### Density of states near the Fermi level and minimum optical phonon frequency for a set of crystals of space group I4/mmm that contain selenium: calculated values

The following table contains 7 crystals of space group I4/mmm that contain selenium. For each, the density of states near the Fermi level and minimum optical phonon frequency were computed with PBEsol in the unnamed code.

| crystal | DOS within 0.2 eV of the Fermi level (states/eV per atom) | min. optical phonon at Γ (cm⁻¹) |
|---|---|---|
| KNi2Se2 | 1.08 | 50.8 |
| RbSe2 | 0.99 | 54.8 |
| HgPb2Te2Se | 0.22 | -52.1 |
| CdPb2Te2Se | 0.13 | -72.3 |
| HgSn2Te2Se | 0.30 | -26.3 |
| ZnPb2Te2Se | 0.15 | -118.1 |
| Ba2MnCu2Se2O2 | 0.31 | 37.7 |

As a rule, the crystals whose minimum optical phonon frequency is higher are also those whose density of states near the Fermi level is higher. The tendency is not without exceptions. One departure from the trend concerns RbSe2 and KNi2Se2. With a minimum optical phonon frequency of 54.8 cm⁻¹, RbSe2 lies above KNi2Se2 at 50.8 cm⁻¹, but its density of states near the Fermi level, 0.99 states/eV per atom, is lower than that of KNi2Se2, 1.08 states/eV per atom. No crystal in the table exceeds the minimum optical phonon frequency of RbSe2, which is 54.8 cm⁻¹, and none falls below that of ZnPb2Te2Se, which is -118.1 cm⁻¹. Along the series ZnPb2Te2Se -118.1 cm⁻¹, CdPb2Te2Se -72.3 cm⁻¹, HgPb2Te2Se -52.1 cm⁻¹, in which a single element is exchanged for the one below it in its group, the minimum optical phonon frequency becomes larger at each step. For the 4 crystals that contain tellurium, the minimum optical phonon frequency averages -67.2 cm⁻¹. The corresponding figure for the other crystals is 47.8 cm⁻¹.

Where the table lists a negative phonon frequency, the value should be read as imaginary. Such a frequency shows that the structure, in its present form, is not stable.